**Calculated elastic constant C11 and formation energy for crystals that contain hafnium**

This table holds elastic constant C11 and formation energy of 6 crystals that contain hafnium, each computed with PBEsol using VASP.

```
crystal     structure  C11 (GPa)  formation energy (eV/atom)
SrHfAl2O6      P4/mmm     377.35                     -3.0552
LaHfN2           R-3m     349.58                     -1.7814
Hf3Si3N8           R3     253.58                     -1.3025
HfPd2          I4/mmm     206.09                     -0.8189
ZrHfGe2        P4/mmm     190.16                     -0.7293
HfAl3      Cu3Au type     187.64                     -0.3821
```

The order by elastic constant C11 is the order by formation energy turned around, for every crystal in the table. HfAl3 has the highest formation energy (-0.3821 eV/atom), SrHfAl2O6 the lowest (-3.0552 eV/atom).